Values of volume per atom, density and lattice parameter b for a set of crystals of space group P2_12_12_1

Here we have 7 crystals of space group P2_12_12_1. For each one the table gives the volume per atom, density and lattice parameter b. These are calculated values, from MACE-MPA-0 runs in MACE 0.3.16.

```json
[
  {"crystal": "AlH3O3", "volume per atom (Å³)": 6.94, "density (g/cm³)": 2.67, "b (Å)": 5.1856},
  {"crystal": "AlH3S3", "volume per atom (Å³)": 14.12, "density (g/cm³)": 2.12, "b (Å)": 6.5241},
  {"crystal": "BaSiO3", "volume per atom (Å³)": 16.82, "density (g/cm³)": 4.21, "b (Å)": 5.6729},
  {"crystal": "TeO2", "volume per atom (Å³)": 16.98, "density (g/cm³)": 5.20, "b (Å)": 5.1487},
  {"crystal": "AlH3Se3", "volume per atom (Å³)": 17.43, "density (g/cm³)": 3.63, "b (Å)": 7.0279},
  {"crystal": "BaGeO3", "volume per atom (Å³)": 17.79, "density (g/cm³)": 4.82, "b (Å)": 5.7815},
  {"crystal": "LuAgSe2", "volume per atom (Å³)": 24.26, "density (g/cm³)": 7.54, "b (Å)": 6.7610}
]
```

The density and the volume per atom tend to rise together in this table. A crystal with a higher density will most often have a larger volume per atom. A few may break the pattern. Here is a case that breaks the rule. AlH3O3 has a density of 2.67 g/cm³, AlH3S3 one of 2.12 g/cm³. So the density is higher for AlH3O3. Its volume per atom is 6.94 Å³, though, and that is smaller than 14.12 Å³ for AlH3S3. Remember the rule. Take the mean atomic mass in u and divide it by the volume per atom in Å³. Multiplying by 1.6605 gives the density in g/cm³. For LuAgSe2 the volume per atom is 24.26 Å³. No crystal in the table goes above that. For AlH3O3 it is 6.94 Å³, and none goes below.